For 14 crystals of space group P4/mmm that contain ruthenium, the maximum zone-centre phonon frequency without LO shift, Poisson's ratio and elastic constant C13 below were computed with PBEsol using the unnamed code.

| crystal | max. phonon at Γ, no LO shift (cm⁻¹) | Poisson's ratio | C13 (GPa) |
|---|---|---|---|
| TaNb2Ru3 | 212.6 | 0.38 | 211 |
| Ta3Ru2W | 203.0 | 0.34 | 187 |
| Nb2RuMo | 261.9 | 0.32 | 150 |
| Sc3AuRu2 | 315.7 | 0.32 | 100 |
| Ti2TaRu3 | 312.6 | 0.32 | 183 |
| Ti2NbRu3 | 325.1 | 0.32 | 175 |
| Ti2Ru3W | 330.2 | 0.31 | 199 |
| Al5RuW2 | 377.2 | 0.31 | 119 |
| RuW | 214.2 | 0.31 | 257 |
| Al3PtRu2 | 356.9 | 0.29 | 144 |
| TaRhRu2 | 218.4 | 0.28 | 238 |
| Ta2Al5Ru | 350.6 | 0.28 | 100 |
| Al4Ni3Ru | 423.2 | 0.28 | 146 |
| Al3CuRu2 | 377.2 | 0.26 | 115 |

Where the elastic constant C13 is higher, the maximum zone-centre phonon frequency without LO shift tends to be lower. Al4Ni3Ru goes against this: its elastic constant C13 is higher than that of Sc3AuRu2 (146 GPa against 100 GPa), yet its maximum zone-centre phonon frequency without LO shift is higher (423.2 cm⁻¹ against 315.7 cm⁻¹).